Crystals of space group R3m that contain phosphorus and their formation energy and volume per atom

For 7 crystals of space group R3m that contain phosphorus, the table gives formation energy and volume per atom. The values come from PET-OMat-S+D3(BJ) calculations run in UPET. The mean atomic mass is not a calculated result. It follows from the formula.

| crystal | formation energy (eV/atom) | mean atomic mass (u) | volume per atom (Å³) |
|---|---|---|---|
| Al2PN | −0.7231 | 25 | 14.8 |
| Al5As2P3 | −0.5021 | 38 | 21.2 |
| Al4As3P | −0.4455 | 45 | 22.1 |
| AlGaSbP | −0.2309 | 62 | 24.2 |
| Ga4As3P | −0.3110 | 67 | 22.2 |
| In4As3P | −0.1655 | 89 | 27.8 |
| CdSnSbP | 0.0175 | 96 | 29.8 |

Here the order by volume per atom is identical to the order by formation energy.